## Table of c-axis Drude plasma energy and volume per atom for crystals of space group P6_3/mmc

The table below lists the c-axis Drude plasma energy and volume per atom of 11 crystals of space group P6_3/mmc, as calculated with PBEsol in the unnamed code. The mean atomic mass was determined from the chemical formula and not from the calculations.

```json
[
  {"crystal": "ReB2", "c-axis Drude plasma energy (eV)": 8.439, "mean atomic mass (u)": 69, "volume per atom (Å³)": 8.99},
  {"crystal": "IrB2", "c-axis Drude plasma energy (eV)": 7.476, "mean atomic mass (u)": 71, "volume per atom (Å³)": 9.39},
  {"crystal": "Pt", "c-axis Drude plasma energy (eV)": 5.000, "mean atomic mass (u)": 195, "volume per atom (Å³)": 15.07},
  {"crystal": "LaSiGe", "c-axis Drude plasma energy (eV)": 4.807, "mean atomic mass (u)": 80, "volume per atom (Å³)": 22.11},
  {"crystal": "Sc2In", "c-axis Drude plasma energy (eV)": 3.772, "mean atomic mass (u)": 68, "volume per atom (Å³)": 22.28},
  {"crystal": "Hf2S", "c-axis Drude plasma energy (eV)": 3.260, "mean atomic mass (u)": 130, "volume per atom (Å³)": 18.86},
  {"crystal": "Al2Re", "c-axis Drude plasma energy (eV)": 2.471, "mean atomic mass (u)": 80, "volume per atom (Å³)": 16.14},
  {"crystal": "SrIrAs", "c-axis Drude plasma energy (eV)": 1.936, "mean atomic mass (u)": 118, "volume per atom (Å³)": 22.68},
  {"crystal": "Ti2S", "c-axis Drude plasma energy (eV)": 1.885, "mean atomic mass (u)": 43, "volume per atom (Å³)": 15.52},
  {"crystal": "SrPtAs", "c-axis Drude plasma energy (eV)": 1.567, "mean atomic mass (u)": 119, "volume per atom (Å³)": 23.15},
  {"crystal": "SrZnSi", "c-axis Drude plasma energy (eV)": 1.165, "mean atomic mass (u)": 60, "volume per atom (Å³)": 23.11}
]
```

A smaller volume per atom was usually found in the crystals whose c-axis Drude plasma energy was higher. This tendency did not hold for Sc2In and Ti2S. Although Sc2In had the higher c-axis Drude plasma energy (3.772 eV against 1.885 eV), its volume per atom of 22.28 Å³ was larger than the 15.52 Å³ of Ti2S.